For 10 point defects in crystals that contain molybdenum, the substitution energy and change in volume per atom were calculated at the PBE level in Quantum ESPRESSO. The results are tabulated below.

```
crystal   crystal structure                                                                defect  substitution energy (eV)  change in volume (%)
MoN                 WC type                                             C-doped, cell of 36 atoms                    -0.153                 0.057
ZrMo2           cubic Laves                                            Hf-doped, cell of 24 atoms                    -0.101                -0.191
TiMoN2                  P-6                                             W-doped, cell of 36 atoms                     0.130                 0.054
MoSi2                  Fmmm  Nb-doped, +0.75% biaxial strain in the (110) plane, cell of 27 atoms                     0.136                 0.354
Mo                      bcc                                            Ru-doped, cell of 32 atoms                     0.564                -0.362
NbMoCN                 P3m1                                             W-doped, cell of 36 atoms                     0.776                -0.502
WMoO6                P4/nmm                                             V-doped, cell of 32 atoms                     0.908                -0.253
TaMoN                P4/nmm                                             F-doped, cell of 24 atoms                     1.534                 1.941
Ca2WMoO8                I-4                                            Zn-doped, cell of 24 atoms                     5.429                -1.915
Re2MoO9                Cmmm                                             P-doped, cell of 24 atoms                     6.816                 5.265
```

The data showed no consistent trend between the substitution energy and the change in volume per atom. Of all entries, P-doped Re2MoO9 had the largest change in volume per atom (5.265 %) and Zn-doped Ca2WMoO8 the smallest (-1.915 %).